We computed the density and volume per atom of 15 crystals that contain sulfur at the PBE level in VASP, and the table gathers the values. We include the mean atomic mass for reference. It is obtained from the formula, not computed.

| crystal | structure | mean atomic mass (u) | density (g/cm³) | volume per atom (Å³) |
|---|---|---|---|---|
| Mg2S | P-3m1 | 26.89 | 2.1 | 20.9 |
| MgS | R-3m | 28.18 | 2.6 | 17.8 |
| Mg3ZnS4 | P1 | 33.32 | 3.1 | 17.6 |
| VS | NiAs type | 41.50 | 5.2 | 13.3 |
| BeCdS4 | P-43m | 41.61 | 3.0 | 23.2 |
| Sc2GaS | P6/mmm | 47.92 | 3.0 | 26.9 |
| HfTi2S4 | P-1 | 57.49 | 5.3 | 18.2 |
| MgCd2S3 | I-4m2 | 57.55 | 3.8 | 25.1 |
| Zr3HfS8 | P2/m | 59.05 | 3.7 | 26.4 |
| Cu2PbS4 | P1 | 66.08 | 4.9 | 22.5 |
| Ba2S | Pmma | 102.24 | 3.1 | 53.9 |
| Pb3S2 | R-3m | 137.14 | 8.1 | 27.9 |
| Sn2Bi2S | P4/mmm | 137.49 | 4.5 | 50.6 |
| Ho4S | R-3m | 138.36 | 8.2 | 27.9 |
| TlHg3S2 | P6/mmm | 145.04 | 9.0 | 26.9 |

The density is highest for TlHg3S2 (9.0 g/cm³) and lowest for Mg2S (2.1 g/cm³). Broadly, where the density is higher, the mean atomic mass is higher too. The trend does not hold for VS and Ba2S. Although the density of VS is higher (5.2 g/cm³ versus 3.1 g/cm³), its mean atomic mass (41.50 u) is lower than that of Ba2S (102.24 u). Ba2S has heavier atoms than VS, yet it is less dense. The reason is the volume per atom, which is 53.9 Å³ for Ba2S and 13.3 Å³ for VS. The 4 crystals that contain magnesium have a mean density of 2.9 g/cm³, compared with 5.3 g/cm³ for the rest.